The lattice parameter a, Debye temperature and Poisson's ratio shown for the following 15 crystals of space group Pmmm that contain nickel were obtained by calculation, with EAM as the method and LAMMPS as the code.

| crystal | a (Å) | elastic Debye temperature (K) | Poisson's ratio |
|---|---|---|---|
| FeNi2 | 2.48 | 577.33 | 0.29 |
| FeNi5 | 2.49 | 517.42 | 0.29 |
| FeCoNi2 | 2.49 | 408.14 | 0.32 |
| Ni3Au | 2.65 | 265.45 | 0.36 |
| Fe7Ni | 2.89 | 455.06 | 0.32 |
| Fe2CoNi5 | 3.54 | 414.59 | 0.32 |
| Fe3Ni8Pt | 3.56 | 376.58 | 0.33 |
| Fe2Ni5Pt | 3.57 | 356.65 | 0.34 |
| Fe2CoNi3Pt2 | 3.58 | 300.88 | 0.37 |
| CoNiPdPt | 3.59 | 300.40 | 0.37 |
| CoNi4PdPt2 | 3.59 | 303.30 | 0.37 |
| Fe3CoNi5Pt3 | 3.61 | 301.53 | 0.36 |
| Fe2Ni5Pd | 3.62 | 371.95 | 0.33 |
| FeCoNiPd | 3.67 | 342.19 | 0.35 |
| AlCoNiPt | 3.79 | 294.53 | 0.37 |

The largest lattice parameter a in the table belongs to AlCoNiPt, at 3.79 Å, and the smallest to FeNi2, at 2.48 Å. In most cases, a crystal whose lattice parameter a is larger also has a higher Poisson's ratio. One exception is FeCoNiPd. Its lattice parameter a of 3.67 Å is larger than the 3.58 Å of Fe2CoNi3Pt2, but its Poisson's ratio, 0.35, is lower than that of Fe2CoNi3Pt2, 0.37. A further case is Fe2Ni5Pd compared with Ni3Au. Although Fe2Ni5Pd has the larger lattice parameter a (3.62 Å versus 2.65 Å), its Poisson's ratio is lower, at 0.33 versus 0.36. Of the crystals listed, 7 contain platinum. Their mean lattice parameter a is 3.61 Å, compared with 2.98 Å for the others.